**Crystals of space group Fm-3m: minimum direct gap and effective electron mass**

I computed minimum direct gap and effective electron mass for 13 crystals of space group Fm-3m with GLLB-SC, using GPAW 26.7.0. The results are in the table. Structural relaxation was done separately, with r2SCAN.

| crystal | minimum direct gap (eV) | electron mass (mₑ) |
|---|---|---|
| Cs2NaYCl6 | 8.7 | 1.39 |
| Li3InF6 | 9.7 | 0.85 |
| Cs2TeCl6 | 4.4 | 0.80 |
| CsTlF3 | 3.9 | 0.77 |
| BaSrTi2O6 | 3.8 | 0.76 |
| Ba2TiSnO6 | 5.1 | 0.52 |
| Cs2PtI6 | 1.2 | 0.41 |
| K2SeBr6 | 3.3 | 0.40 |
| K2SnBr6 | 2.7 | 0.38 |
| Ba2BiSbO6 | 4.3 | 0.36 |
| CsTlCl3 | 2.2 | 0.34 |
| CsTlBr3 | 1.4 | 0.24 |
| K3Sb | 2.8 | 0.22 |

The effective electron mass is largest for Cs2NaYCl6, with 1.39 mₑ, and smallest for K3Sb, with 0.22 mₑ. Where the minimum direct gap is larger, the effective electron mass is mostly larger as well. Compare K3Sb and Cs2PtI6. The minimum direct gap of K3Sb is larger (2.8 eV against 1.2 eV), but its effective electron mass, 0.22 mₑ, is smaller than that of Cs2PtI6, 0.41 mₑ. The tendency fails likewise for Ba2TiSnO6 and CsTlF3. Of the two, Ba2TiSnO6 has the larger minimum direct gap (5.1 eV versus 3.9 eV), but its effective electron mass is smaller, at 0.52 mₑ versus 0.77 mₑ. The effective electron mass decreases steadily along CsTlF3 0.77 mₑ, CsTlCl3 0.34 mₑ, CsTlBr3 0.24 mₑ, where only one element changes, down its group. Calculations of this kind do not show whether all of these crystals can be made. Some exist only on paper.